Results for crystals of space group Pm that contain nitrogen: lattice parameters b

For 12 crystals of space group Pm that contain nitrogen, the lattice parameters b were calculated with PET-OMat-S+D3(BJ) using UPET 0.3.1, and the results are collected in the table below. The mean atomic mass is determined by the formula and does not depend on the calculations.

| crystal | mean atomic mass (u) | b (Å) |
|---|---|---|
| Hf3GeSn2N8 | 68.4 | 3.4303 |
| Hf3Ge3N8 | 61.8 | 3.2938 |
| Ta3Al3N8 | 52.6 | 3.3333 |
| Si2GeSn3N8 | 42.6 | 3.1839 |
| ZrHfSi2Ge2N8 | 41.7 | 3.1294 |
| SiGeSnN4 | 39.4 | 3.1298 |
| Nb3Al3N8 | 33.7 | 3.3313 |
| HfSi5N8 | 30.8 | 2.9871 |
| Si4GeSnN8 | 29.7 | 3.0162 |
| Al3In2B3N8 | 28.4 | 2.9722 |
| V3Al3N8 | 24.7 | 3.1923 |
| Si5GeN8 | 23.2 | 2.9389 |

The lattice parameter b ranges from 2.9389 Å for Si5GeN8 to 3.4303 Å for Hf3GeSn2N8. There is a general tendency for the mean atomic mass to rise with the lattice parameter b: a larger lattice parameter b mostly goes with a higher mean atomic mass. Nb3Al3N8 and Si2GeSn3N8 go against this tendency. The lattice parameter b is larger for Nb3Al3N8 (3.3313 Å) than for Si2GeSn3N8 (3.1839 Å), whereas the mean atomic mass of Nb3Al3N8, 33.7 u, is lower than that of Si2GeSn3N8, 42.6 u. Another pair that breaks the pattern is V3Al3N8 and ZrHfSi2Ge2N8. Although V3Al3N8 has the larger lattice parameter b, at 3.1923 Å compared with 3.1294 Å, its mean atomic mass of 24.7 u is lower than that of ZrHfSi2Ge2N8, which is 41.7 u. Compare Ta3Al3N8 and Nb3Al3N8. Their lattice parameters b are close, 3.3333 Å and 3.3313 Å, yet their mean atomic masses are not: 52.6 u for Ta3Al3N8 against 33.7 u for Nb3Al3N8. The series V3Al3N8 3.1923 Å, Nb3Al3N8 3.3313 Å, Ta3Al3N8 3.3333 Å differs in one element only, taken successively down its group. Along it, the lattice parameter b rises each time.